The table below lists the volume per atom, density and minimum direct gap of 9 crystals of space group R-3 that contain oxygen, all calculated with r2SCAN in GPAW 26.7.0.

```
crystal  volume per atom (Å³)  density (g/cm³)  minimum direct gap (eV)
ZnGeO3                  9.877             6.25                      3.3
AlInO3                 10.544             5.98                      3.5
Mg3WO6                 10.916             5.37                      3.9
MnSnO3                 12.069             6.10                      1.1
ScInO3                 12.213             5.65                      4.1
In6WO12                12.309             7.56                      2.8
Ca3WO6                 13.933             4.77                      3.8
Sr3WO6                 16.076             5.61                      3.7
Ba3WO6                 18.662             6.16                      3.4
```

- MnSnO3 has the smallest minimum direct gap in the set, 1.1 eV, while that of ScInO3 is the largest, at 4.1 eV.
- Where the minimum direct gap is larger, the density is usually lower.
- The rule does not hold for every pair. ZnGeO3 has a larger minimum direct gap than MnSnO3 (3.3 eV against 1.1 eV), yet a higher density (6.25 g/cm³ against 6.10 g/cm³).
- Replacing one element, step by step, by the one below it in the same group lowers the minimum direct gap throughout: Mg3WO6 3.9 eV, Ca3WO6 3.8 eV, Sr3WO6 3.7 eV, Ba3WO6 3.4 eV.